**On the distance to the site's neighbours and change in volume per atom of point defects in crystals that contain antimony**

For 8 point defects in crystals that contain antimony, the distance to the site's neighbours and change in volume per atom were computed with SevenNet using SevenNet-0+D3(BJ). The values are collected in the table below.

| crystal | crystal structure | defect | mean distance to neighbours (Å) | change in volume (%) |
|---|---|---|---|---|
| ScPdSb | half-Heusler | Sr-doped, cell of 24 atoms | 2.857 | 2.8 |
| BiSb3Te4Se2 | Cm | Pb-doped, cell of 30 atoms | 3.156 | 0.8 |
| Al3In2Sb2As3 | R3m | Te-doped, cell of 30 atoms | 2.818 | 0.2 |
| AlIn5Sb6 | Cm | 6.67% Cd | 2.796 | -0.4 |
| GaInSb2 | P-4m2 | 25% Cd | 2.779 | -0.9 |
| Sb2Te3 | R-3m | Au-doped, cell of 35 atoms | 2.905 | -1.8 |
| BiSb3Te4S2 | R3m | N-doped, cell of 30 atoms | 2.318 | -2.0 |
| Bi3SbTe5Se | P1 | Ti-doped, cell of 30 atoms | 2.759 | -2.1 |

A larger distance to the site's neighbours generally goes along with a larger change in volume per atom in this table. A comparison of Au-doped Sb2Te3 with Te-doped Al3In2Sb2As3 runs the other way. With 2.905 Å against 2.818 Å, the distance to the site's neighbours of Au-doped Sb2Te3 is larger, while its change in volume per atom, -1.8 % against 0.2 %, is smaller. The largest distance to the site's neighbours in the table, 3.156 Å, belongs to Pb-doped BiSb3Te4Se2, whereas N-doped BiSb3Te4S2 has the smallest, 2.318 Å.